### Data on crystals that contain bismuth: effective hole mass and volume per atom

For 9 crystals that contain bismuth, the effective hole mass and volume per atom given here were obtained from PBE+D3 calculations carried out with CP2K.

```
crystal	hole mass (mₑ)	volume per atom (Å³)
Li3Bi (Fm-3m)	0.2	18.098
BiSb3S6 (Cm)	0.3	24.960
InBiSe3 (P2_1/m)	0.4	27.487
LuBiO3 (P3m1)	0.5	14.411
Bi4S3O3 (C2)	0.5	21.218
ZnCdBi4S8 (I-4)	1.0	26.245
BiBr3 (P-31m)	1.1	35.586
ZnBi2S4 (I-42d)	1.9	26.063
Ga2InBiO6 (R-3)	2.2	12.409
```

At one end of the range stands BiBr3, whose volume per atom of 35.586 Å³ is the largest in the table, and at the other end Ga2InBiO6, with 12.409 Å³. No evident connection between the volume per atom and the effective hole mass emerges from these data.

For the 3 crystals that contain oxygen, the mean volume per atom comes to 16.013 Å³, and for the others to 26.407 Å³. ZnCdBi4S8 and ZnBi2S4 nearly match in volume per atom, at 26.245 Å³ and 26.063 Å³, but not in effective hole mass, where they give 1.0 mₑ and 1.9 mₑ.